# Calculated outward shift of the neighbours, maximum shift of a host atom and defect formation energy for point defects in crystals that contain titanium

The table lists outward shift of the neighbours, maximum shift of a host atom and defect formation energy for 12 point defects in crystals that contain titanium. All values were calculated at the PET-MAD-S 1.6 level with UPET.

| crystal | crystal structure | defect | mean outward shift of neighbours (Å) | max. shift of a host atom (Å) | defect formation energy (eV) |
|---|---|---|---|---|---|
| TiNbAlC | P-6m2 | Al-on-C antisite, +0.5% biaxial strain in the (0001) plane, cell of 32 atoms | 0.203 | 0.3 | 6.5 |
| TiO2 | Pbcn | O vacancy, cell of 23 atoms | 0.199 | 0.3 | 1.0 |
| TiPtGe | half-Heusler | Ti vacancy, cell of 23 atoms | 0.094 | 0.1 | 3.4 |
| TiSiC2 | R3m | C vacancy (next to 3 Si and 1 Ti), cell of 63 atoms | 0.086 | 0.2 | 1.6 |
| HfTiO4 | P-42_1m | Hf-on-Ti antisite, cell of 24 atoms | 0.083 | 0.1 | −1.2 |
| TiNbCN | R3m | Nb-on-Ti antisite, cell of 28 atoms | 0.034 | 0.0 | 1.2 |
| HfTiN | Cmmm | N vacancy (next to 4 Hf and 2 Ti), cell of 23 atoms | 0.023 | 0.0 | 4.3 |
| TiTaMo4 | Amm2 | Mo-on-Ta antisite, cell of 36 atoms | −0.015 | 0.0 | 0.1 |
| TiNbAl6 | Cmmm | Al vacancy (site 2 of 3), cell of 47 atoms | −0.022 | 0.1 | 2.4 |
| TiOs | CsCl type | Os vacancy, cell of 31 atoms | −0.053 | 0.1 | 2.5 |
| Ti3TaSi4 | Pmmm | Ta vacancy, cell of 31 atoms | −0.096 | 0.2 | 1.3 |
| HfTiSi4 | F222 | Hf vacancy, cell of 35 atoms | −0.097 | 0.2 | 3.9 |

In this table, defect formation energy does not follow maximum shift of a host atom in any clear way. The highest defect formation energy in the table is that of the Al-on-C antisite in TiNbAlC (6.5 eV), the lowest that of the Hf-on-Ti antisite in HfTiO4 (−1.2 eV).